Crystals of two elements: Fermi velocities

The Fermi velocities listed here for 9 crystals of two elements are calculated values. We obtained them with PBEsol in ABINIT. The crystal structures were relaxed beforehand with a different method, PBE. No calculation went into the mean atomic mass. It is derived from the formula of each crystal.

| crystal | mean atomic mass (u) | mean Fermi velocity (×10⁵ m/s) |
|---|---|---|
| SiGe2 (I4/mmm) | 58 | 11.18 |
| NbAu (P4/mmm) | 145 | 5.15 |
| MnFe (CsCl type) | 55 | 3.05 |
| GeSn (NiAs type) | 96 | 9.26 |
| TaGe (NiAs type) | 127 | 5.09 |
| AlCo (CsCl type) | 43 | 2.83 |
| SiGe (NiAs type) | 50 | 11.66 |
| ScSe (rock salt) | 62 | 6.42 |
| Ni3Si (Cu3Au type) | 51 | 1.62 |

We see no clear connection between the Fermi velocity and the mean atomic mass of these crystals.